Here you will find 6 films that contain arsenic together with their minimum direct gap, ionisation energy and electron affinity. Every value comes from a PBE+D3(BJ) calculation run in SIESTA 5.4.2. We started from structures that had been relaxed with r2SCAN.

| crystal | crystal structure | film | minimum direct gap (eV) | ionisation energy (eV) | electron affinity (eV) |
|---|---|---|---|---|---|
| Al2AsP(11-20) | R3m | 5.9 Å | 0.338 | 5.24 | 4.9 |
| Ga6Sb2AsP3(100) | C2 | 6.1 Å | 0.507 | 5.04 | 4.5 |
| In3AsP2(11-20) | P3m1 | 6.4 Å | 0.898 | 5.00 | 4.3 |
| GaAlAs2(11-20) | R3m | 10.1 Å | 1.216 | 5.02 | 4.2 |
| In5Sb2AsP2(010) | Cm | 4.4 Å | 1.655 | 4.96 | 3.3 |
| CaAgAs(11-20) | P6_3/mmc | 8.8 Å | 0.373 | 3.71 | 3.3 |

If you sort by ionisation energy, Al2AsP(11-20) comes out on top with 5.24 eV, while CaAgAs(11-20) sits at the bottom with 3.71 eV. There is a general trend in the table for the ionisation energy to be higher where the electron affinity is larger. One exception is In3AsP2(11-20). Its electron affinity is larger than that of GaAlAs2(11-20) (4.3 eV against 4.2 eV), yet its ionisation energy is lower (5.00 eV against 5.02 eV).